This page collects the calculated lattice parameter c and density of 21 crystals of space group P-62m that contain silicon, obtained with r2SCAN in the unnamed code. Unlike the other columns, the mean atomic mass is taken from the formula.

```
crystal      mean atomic mass (u)  c (Å)  density (g/cm³)
Ti6Si2B                        39   3.30            4.482
Fe6Si2B                        45   2.94            6.928
TiNiSi                         45   3.62            5.729
TiCoSi                         45   3.71            5.875
Ti6Si2Ge                       46   3.46            4.841
Cu2Si                          52   2.64            7.133
Ti3Ni3SiGe2                    55   3.66            6.779
CoPdSi                         64   3.63            8.672
Ti3Nb3SiGe2                    66   3.61            6.772
NbMoSi                         72   3.33            7.815
ZrRuSi                         73   3.70            7.689
ZrPdSi                         75   3.88            7.583
Zr3VRu3Si2                     76   3.84            7.818
TiReSi                         87   3.23           10.169
Ti3W3SiGe2                     96   3.27           10.406
HfMoSi                        101   3.45           10.199
HfRuSi                        103   3.67           10.985
TaPdSi                        105   3.80           11.659
HfReSi                        131   3.38           13.887
HfOsSi                        132   3.72           14.089
Ta6Si2Ge                      135   3.41           13.604
```

The mean atomic mass says little about the lattice parameter c in this set of crystals. At 3.88 Å, the lattice parameter c of ZrPdSi is the largest in the table. At 2.64 Å, that of Cu2Si is the smallest. Averaged over the 3 crystals that contain zirconium, the lattice parameter c is 3.81 Å. For the others it is 3.44 Å.